The table lists elastic constant C44, elastic constant C11 and formation energy for 10 crystals of space group I4mm, all calculated with MACE-MPA-0 in MACE 0.3.16.

| crystal | C44 (GPa) | C11 (GPa) | formation energy (eV/atom) |
|---|---|---|---|
| KNa2AgO2 | 1.1 | 62 | −1.09 |
| ZrHf3CN3 | 146.2 | 577 | −1.65 |
| BaNi2AsP | 34.9 | 140 | −0.73 |
| TiAlRu | 81.4 | 234 | −0.64 |
| Al2NiPtRu | 109.9 | 129 | −0.37 |
| LaInRh2Sb | 22.5 | 94 | −0.68 |
| FeCoPt | 105.9 | 346 | −0.09 |
| LaInRh2Sn | 11.5 | 74 | −0.61 |
| HfGaNi2As | 50.4 | 173 | −0.48 |
| InCuAg | 35.9 | 83 | 0.04 |

The highest elastic constant C11 was found for ZrHf3CN3, at 577 GPa. The lowest elastic constant C11 was that of KNa2AgO2, at 62 GPa. In most pairs of crystals, the one with the higher elastic constant C11 also had the higher elastic constant C44. The comparison of TiAlRu with Al2NiPtRu ran the other way. With 234 GPa against 129 GPa, TiAlRu had the higher elastic constant C11, yet its elastic constant C44 of 81.4 GPa was lower than the 109.9 GPa of Al2NiPtRu. A mean elastic constant C11 of 84 GPa was found for the 3 crystals that contain indium, and of 237 GPa for the others.